This table gives the volume per atom and density of 11 crystals of two elements as calculated with BLYP+D4 in VASP 6.6.1. No calculation enters the mean atomic mass, which follows from the composition given by each formula.

```
crystal             volume per atom (Å³)  density (g/cm³)  mean atomic mass (u)
FePt (P4/mmm)                      14.01             14.9                 125.5
MnS (rock salt)                    15.32              4.7                  43.5
LiCl (rock salt)                   16.57              2.1                  21.2
VS2 (CdI2 type)                    16.94              3.8                  38.4
InP (rock salt)                    21.13              5.7                  72.9
BiS (CsCl type)                    23.31              8.6                 120.5
TlF (rock salt)                    23.57              7.9                 111.7
Mg3Sb2 (P-3m1)                     25.71              4.1                  63.3
PbSe (CsCl type)                   27.05              8.8                 143.1
Bi2Se3 (R-3m)                      28.79              7.6                 131.0
InAs (zinc blende)                 29.16              5.4                  94.9
```

In most pairs of crystals, the one with the higher mean atomic mass also has the higher density. The tendency does not hold for Bi2Se3 compared with BiS. With 131.0 u its mean atomic mass is higher than the 120.5 u of BiS, while its density of 7.6 g/cm³ is lower than 8.6 g/cm³. The lower density of Bi2Se3 comes from the space its atoms occupy. Its volume per atom is 28.79 Å³, while that of BiS is 23.31 Å³, and this more than makes up for the heavier atoms of Bi2Se3. No crystal here exceeds FePt in density, which reaches 14.9 g/cm³, and none falls below LiCl, which comes to 2.1 g/cm³.